We calculated Debye temperature, density and Poisson's ratio for 16 crystals that contain strontium with SevenNet-l3i5+D3(BJ). SevenNet 0.13.0 was used for all runs. The results are listed below.

| crystal | elastic Debye temperature (K) | density (g/cm³) | Poisson's ratio |
|---|---|---|---|
| Sr2NbAlO6 (P4/mmm) | 623 | 5.3 | 0.252 |
| BaSrZrTiO6 (F-43m) | 555 | 5.6 | 0.268 |
| Ba2SrZr3O9 (P4/mmm) | 528 | 5.8 | 0.258 |
| BaSrTiSnO6 (I-4) | 520 | 6.1 | 0.273 |
| BaSrZr2O6 (Pmm2) | 501 | 5.6 | 0.276 |
| SrCaHf2O6 (Imm2) | 478 | 7.3 | 0.280 |
| SrTi2PbO6 (Amm2) | 453 | 6.5 | 0.261 |
| Sr2SiCO6 (R32) | 340 | 3.4 | 0.338 |
| BaSr3Cl4F4 (I4mm) | 281 | 4.1 | 0.306 |
| SrSnO2 (P2_1/c) | 279 | 5.8 | 0.273 |
| BaSr3Sn4O8 (P1) | 257 | 5.8 | 0.283 |
| BaSrCl2F2 (Imma) | 254 | 4.2 | 0.317 |
| Sr4Se3S (Pm-3m) | 252 | 4.4 | 0.285 |
| BaSrSn2O4 (P2_1) | 239 | 5.9 | 0.292 |
| Sr2Ca2BiSbO (I4mm) | 221 | 5.2 | 0.308 |
| Sr4Sb2O (I4/mmm) | 218 | 4.8 | 0.298 |

The Debye temperature ranges from 218 K for Sr4Sb2O to 623 K for Sr2NbAlO6. The Poisson's ratio and the Debye temperature tend to move in opposite directions in this table. An exception: Sr2SiCO6 has a higher Poisson's ratio than Sr4Se3S (0.338 against 0.285), yet its Debye temperature of 340 K is higher than the 252 K of Sr4Se3S.